### Volume per atom, band gap and lattice parameter c of crystals with the wurtzite structure

The table below lists the volume per atom, band gap and lattice parameter c of 6 crystals with the wurtzite structure, calculated with rev-vdW-DF2 in VASP.

```
crystal	volume per atom (Å³)	band gap (eV)	c (Å)
SnC	16.24	0.811	5.86
BeSe	17.23	3.229	6.01
SnSe	34.20	0.677	6.15
CuSe	20.36	0.000	6.64
HS	13.21	0.000	6.81
HgBr	32.16	0.000	9.49
```

No consistent pattern links the lattice parameter c to the volume per atom among these crystals. At 34.20 Å³, the volume per atom of SnSe is the largest listed, whereas that of HS, at 13.21 Å³, is the smallest.